**Films with (11-20) faces and their calculated surface energy, band gap, electron affinity and ionisation energy**

For 13 films with (11-20) faces, the surface energy, band gap, electron affinity and ionisation energy given below were obtained from PBEsol calculations performed with Quantum ESPRESSO 7.5.

\begin{tabular}{lrrrrrr}
\hline
crystal & crystal structure & film & surface energy (J/m²) & band gap (eV) & electron affinity (eV) & ionisation energy (eV) \\
\hline
CsRbH2(11-20) & R-3m & 6.4 Å & 0.259 & 1.8 & 1.1 & 2.9 \\
InSb(11-20) & wurtzite & 6.9 Å & 0.407 & 0.7 & 4.3 & 4.9 \\
CdPbSeS(11-20) & R3m & 4.0 Å & 0.187 & 1.7 & 3.4 & 5.1 \\
AlInAs2(11-20) & R3m & 6.2 Å & 0.676 & 0.3 & 4.8 & 5.2 \\
AlGa2AsP2(11-20) & P3m1 & 7.8 Å & 0.830 & 1.1 & 4.3 & 5.4 \\
Cd2TeSe(11-20) & R3m & 6.7 Å & 0.303 & 1.4 & 4.0 & 5.4 \\
MgSnN2(11-20) & R3m & 3.4 Å & 1.250 & 1.2 & 4.2 & 5.4 \\
LiInO2(11-20) & R-3m & 9.5 Å & 1.425 & 1.6 & 3.9 & 5.5 \\
AlGa4P5(11-20) & R3m & 3.8 Å & 0.723 & 1.8 & 3.8 & 5.7 \\
Mg3Te2S(11-20) & P3m1 & 10.9 Å & 0.333 & 2.3 & 3.4 & 5.7 \\
Al5As4P(11-20) & R3m & 4.0 Å & 0.688 & 1.9 & 3.8 & 5.7 \\
Zn3Cd2SeS4(11-20) & R3m & 4.0 Å & 0.349 & 2.3 & 3.7 & 6.0 \\
GaBiO3(11-20) & R3c & 11.0 Å & 1.045 & 2.4 & 4.1 & 6.5 \\
\hline
\end{tabular}

The data suggest that the ionisation energy is generally higher in crystals whose band gap is larger. Not all crystals follow this pattern. The band gap is larger for CsRbH2(11-20) (1.8 eV) than for AlGa2AsP2(11-20) (1.1 eV), whereas the ionisation energy of CsRbH2(11-20) (2.9 eV) is lower than that of AlGa2AsP2(11-20) (5.4 eV). The ionisation energy is highest for GaBiO3(11-20) (6.5 eV) and lowest for CsRbH2(11-20) (2.9 eV).